# Crystals of space group I4/mmm: mean nearest-neighbour distance, longitudinal speed of sound and shear modulus

The mean nearest-neighbour distance, longitudinal speed of sound and shear modulus listed here for 13 crystals of space group I4/mmm are calculated values (PBEsol, VASP 6.6.1).

```json
[
  {"crystal": "Li2NiH4", "mean nearest-neighbour distance (Å)": 1.6821, "longitudinal speed of sound (km/s)": 5.0, "shear modulus (GPa)": 16.6},
  {"crystal": "BaCu2S2", "mean nearest-neighbour distance (Å)": 2.5345, "longitudinal speed of sound (km/s)": 4.6, "shear modulus (GPa)": 35.3},
  {"crystal": "CaFe2As2", "mean nearest-neighbour distance (Å)": 2.4480, "longitudinal speed of sound (km/s)": 5.5, "shear modulus (GPa)": 66.9},
  {"crystal": "Cd3PbSe2S2", "mean nearest-neighbour distance (Å)": 2.7623, "longitudinal speed of sound (km/s)": 4.0, "shear modulus (GPa)": 31.8},
  {"crystal": "CrSi2", "mean nearest-neighbour distance (Å)": 2.4501, "longitudinal speed of sound (km/s)": 9.4, "shear modulus (GPa)": 181.2},
  {"crystal": "BaO2", "mean nearest-neighbour distance (Å)": 1.8779, "longitudinal speed of sound (km/s)": 4.8, "shear modulus (GPa)": 40.1},
  {"crystal": "SnPb2S3", "mean nearest-neighbour distance (Å)": 2.8899, "longitudinal speed of sound (km/s)": 3.8, "shear modulus (GPa)": 32.6},
  {"crystal": "Sc4AlN5", "mean nearest-neighbour distance (Å)": 2.1357, "longitudinal speed of sound (km/s)": 10.1, "shear modulus (GPa)": 165.6},
  {"crystal": "AuPdSn", "mean nearest-neighbour distance (Å)": 2.7483, "longitudinal speed of sound (km/s)": 3.6, "shear modulus (GPa)": 28.6},
  {"crystal": "Pd8Mo", "mean nearest-neighbour distance (Å)": 2.6852, "longitudinal speed of sound (km/s)": 5.2, "shear modulus (GPa)": 78.8},
  {"crystal": "TaRe2", "mean nearest-neighbour distance (Å)": 2.7178, "longitudinal speed of sound (km/s)": 5.2, "shear modulus (GPa)": 144.5},
  {"crystal": "SnPb2Se3", "mean nearest-neighbour distance (Å)": 2.9974, "longitudinal speed of sound (km/s)": 3.5, "shear modulus (GPa)": 30.6},
  {"crystal": "Hf3C2N", "mean nearest-neighbour distance (Å)": 2.2746, "longitudinal speed of sound (km/s)": 6.4, "shear modulus (GPa)": 208.3}
]
```

A larger mean nearest-neighbour distance generally goes with a lower longitudinal speed of sound here, though not in every case. The tendency fails for CrSi2 compared with Li2NiH4. Its mean nearest-neighbour distance is larger (2.4501 Å against 1.6821 Å), but its longitudinal speed of sound is higher (9.4 km/s against 5.0 km/s). With almost equal mean nearest-neighbour distances, 2.4480 Å for CaFe2As2 and 2.4501 Å for CrSi2, the two crystals still differ clearly in longitudinal speed of sound: 5.5 km/s against 9.4 km/s. The mean nearest-neighbour distance ranges from 1.6821 Å for Li2NiH4 to 2.9974 Å for SnPb2Se3.